This page collects 8 crystals that contain copper together with their band gaps, which we calculated with LDA+U using VASP. These calculations start from structures that had already been relaxed with PBE+D3(BJ). The mean atomic mass is not a result of the calculations but follows directly from the chemical formula.

| crystal | mean atomic mass (u) | band gap (eV) |
|---|---|---|
| CuBiI2Br2 (P2/m) | 114.4 | 0.90 |
| CuSnO2 (P4mm) | 53.6 | 0.00 |
| CuSbTe2 (Pnma) | 110.1 | 0.30 |
| CuSbS2 (Pnma) | 62.4 | 0.91 |
| CuSO3 (P2_1/m) | 28.7 | 1.09 |
| CuSbSe2 (Pnma) | 85.8 | 0.57 |
| Sr2CaCu2Sb2O8 (I4/mmm) | 47.6 | 0.00 |
| CuAgF4 (P2_1/c) | 41.2 | 0.00 |

The series CuSbS2 0.91 eV, CuSbSe2 0.57 eV, CuSbTe2 0.30 eV replaces one element by the next heavier one in its group, and the band gap decreases each time. In this table the band gap and the mean atomic mass show no clear relation to each other. CuBiI2Br2 and CuSbS2 have nearly the same band gap, 0.90 eV and 0.91 eV, yet their mean atomic mass differs clearly, at 114.4 u and 62.4 u.